**Computed electron affinity, minimum direct gap and ionisation energy across films with (11-20) faces that contain germanium**

Using SIESTA with PBE, the electron affinity, minimum direct gap and ionisation energy were calculated for 8 films with (11-20) faces that contain germanium, and the table below gives the values. The crystal structures had been relaxed beforehand with PBEsol.

| crystal | crystal structure | film | electron affinity (eV) | minimum direct gap (eV) | ionisation energy (eV) |
|---|---|---|---|---|---|
| GeTe(11-20) | R3m | 6.2 Å | 4.21 | 0.7 | 4.7 |
| Si2GeSn(11-20) | P3m1 | 4.1 Å, H-capped | 2.85 | 3.0 | 5.4 |
| Si2Ge3Sn(11-20) | P3m1 | 4.1 Å, H-capped | 2.77 | 2.2 | 4.9 |
| GeSn(11-20) | P3m1 | 8.6 Å, H-capped | 3.72 | 0.7 | 4.5 |
| SiGeSn(11-20) | P3m1 | 8.3 Å, H-capped | 3.37 | 1.3 | 4.5 |
| Ge(11-20) | R-3 | 12.3 Å, H-capped | 3.87 | 0.6 | 4.2 |
| Si4GeC(11-20) | P3m1 | 3.6 Å | 4.26 | 0.8 | 4.8 |
| SiGe(11-20) | R-3m | 3.9 Å, H-capped | 2.76 | 2.2 | 5.0 |

In most cases, a crystal with a larger minimum direct gap also has a higher ionisation energy. For SiGeSn(11-20) and GeTe(11-20) the tendency does not hold. With 1.3 eV, the minimum direct gap of SiGeSn(11-20) is larger than the 0.7 eV of GeTe(11-20), yet its ionisation energy, 4.5 eV, is lower than 4.7 eV. Si2GeSn(11-20) has the largest minimum direct gap in the table, 3.0 eV, and Ge(11-20) the smallest minimum direct gap, 0.6 eV.